Crystals that contain gallium and their calculated transverse speed of sound, shear modulus and mean nearest-neighbour distance

The table lists the transverse speed of sound, shear modulus and mean nearest-neighbour distance of 10 crystals that contain gallium, as calculated with PET-OMAD-S in UPET 0.3.1.

```
crystal            transverse speed of sound (km/s)  shear modulus (GPa)  mean nearest-neighbour distance (Å)
ZrGaNi2 (Heusler)                               1.7                25.56                                 2.61
GaInCu2Te4 (I-4)                                1.8                20.34                                 2.60
Ga2In2Sb3P (Cmm2)                               2.0                22.73                                 2.56
Ga2In2AsN3 (Pm)                                 2.5                41.19                                 2.05
AlGaIn4AsP5 (Cm)                                2.7                32.80                                 2.47
Ga7Sb3P4 (R3)                                   2.7                37.19                                 2.42
Ca2GaGe (Amm2)                                  2.9                31.55                                 2.84
Ga7AsN6 (R3m)                                   3.1                58.86                                 1.97
ScV2GaO8 (P-1)                                  3.5                57.49                                 1.80
GaHO2 (Pmn2_1)                                  4.3               101.44                                 1.38
```

As a general tendency, the transverse speed of sound is higher where the shear modulus is higher. One exception concerns Ga2In2AsN3 and Ca2GaGe. The shear modulus is higher for Ga2In2AsN3 (41.19 GPa) than for Ca2GaGe (31.55 GPa), while the transverse speed of sound of Ga2In2AsN3, at 2.5 km/s, is lower than that of Ca2GaGe, at 2.9 km/s.